**How crystals that contain tellurium compare in elastic constant C12 and density**

For 11 crystals that contain tellurium, we calculate the elastic constant C12 and density with PBEsol, running the calculations in CP2K 2026.2, and collect the results in the table below.

| crystal | C12 (GPa) | density (g/cm³) |
|---|---|---|
| LaTeF (P4/nmm) | 61.94 | 6.79 |
| TaNbTe8 (P422) | 19.06 | 7.18 |
| SnTe (R3m) | 17.29 | 6.28 |
| HgCdTe2 (R3m) | 31.55 | 6.68 |
| HgZnTe2 (R3m) | 31.96 | 6.76 |
| Li2SnPbTe4 (I-4) | 18.09 | 4.83 |
| Sc2GeTe4 (I-4m2) | 14.58 | 5.60 |
| Ge4Te3Se (R3m) | 21.01 | 5.92 |
| MnTe (zinc blende) | 35.76 | 4.84 |
| ZnTe (zinc blende) | 39.96 | 5.63 |
| CdTe (wurtzite) | 34.64 | 5.71 |

No crystal here has an elastic constant C12 above that of LaTeF, 61.94 GPa, and none falls below that of Sc2GeTe4, 14.58 GPa. The elastic constant C12 and the density show no clear relation in this table.